**Surface energy and mean nearest-neighbour distance of films that contain selenium**

LAMMPS was used to calculate surface energy and mean nearest-neighbour distance at the Stillinger-Weber level for 18 films that contain selenium, and the table reports the values obtained.

```
crystal           crystal structure    film  surface energy (J/m²)  mean nearest-neighbour distance (Å)
Zn4SeS3(010)                     Cm   9.8 Å                   1.10                                2.363
Zn3SeS2(010)                   Imm2   5.8 Å                   1.14                                2.374
Zn2SeS(11-20)                  P3m1   9.9 Å                   1.04                                2.380
Zn4CdSe4S(100)                 Imm2   8.0 Å                   0.94                                2.434
ZnCd2SeS2(100)                 Imm2   8.1 Å                   0.93                                2.438
Zn2Cd3Se3S2(010)                 Cm   8.3 Å                   0.89                                2.449
ZnSe(110)               zinc blende  11.9 Å                   0.95                                2.455
Zn4Te2SeS(010)                   Cm  10.4 Å                   0.83                                2.462
Zn2CdSe3(010)                  Imm2  12.5 Å                   0.91                                2.483
ZnCdSe2(11-20)                 P3m1  10.3 Å                   0.83                                2.493
ZnHgSe2(11-20)                  R3m  10.4 Å                   0.69                                2.499
Zn3Te2Se(100)                  Imm2   8.4 Å                   0.77                                2.524
Zn2Cd3TeSe4(010)                 Cm   8.6 Å                   0.78                                2.540
Cd2SeS(11-20)                   R3m   8.4 Å                   0.84                                2.549
Cd3Se2S(010)                   Imm2  19.1 Å                   0.80                                2.562
CdSe(110)               zinc blende  10.9 Å                   0.78                                2.620
HgSe(110)               zinc blende  17.4 Å                   0.53                                2.634
Cd2TeSe(100)                 Pmn2_1   8.9 Å                   0.66                                2.668
```

On the whole, surface energy decreases as mean nearest-neighbour distance increases. Entries with a larger mean nearest-neighbour distance mostly show a lower surface energy. The tendency does not hold for Cd3Se2S(010) compared with ZnHgSe2(11-20). Although the mean nearest-neighbour distance of Cd3Se2S(010) is larger (2.562 Å against 2.499 Å), its surface energy, 0.80 J/m², is higher than the 0.69 J/m² of ZnHgSe2(11-20). Mean nearest-neighbour distance ranges from 2.363 Å for Zn4SeS3(010) to 2.668 Å for Cd2TeSe(100).